# Lattice parameter c, mean nearest-neighbour distance and density of crystals of space group R3m that contain bromine

Listed below are 8 crystals of space group R3m that contain bromine together with their lattice parameter c, mean nearest-neighbour distance and density, each obtained from an r2SCAN+rVV10 calculation in VASP.

```
crystal   c (Å)  mean nearest-neighbour distance (Å)  density (g/cm³)
PbIBr    19.974                                 3.10              5.9
Mg2BiBr  20.125                                 2.77              4.2
Mg2SbBr  20.294                                 2.72              3.2
MoAsBr   19.864                                 2.57              6.7
PdBrCl   16.785                                 2.56              5.6
Mg2AsBr  20.582                                 2.55              3.0
Mg2PBr   20.651                                 2.48              2.5
MgZnBrN  18.352                                 2.28              5.1
```

The lattice parameter c and the density broadly move in opposite directions: entries whose lattice parameter c is larger mostly have a density that is lower. An exception is PbIBr compared with MgZnBrN: although the lattice parameter c of PbIBr is larger (19.974 Å against 18.352 Å), its density is higher (5.9 g/cm³ against 5.1 g/cm³).

Splitting the table, the 5 entries that contain magnesium average 20.001 Å in lattice parameter c, compared with 18.874 Å for the others. The lattice parameter c decreases steadily through the series Mg2PBr 20.651 Å, Mg2AsBr 20.582 Å, Mg2SbBr 20.294 Å, Mg2BiBr 20.125 Å, which differs only in one element taken from successive rows of the same group.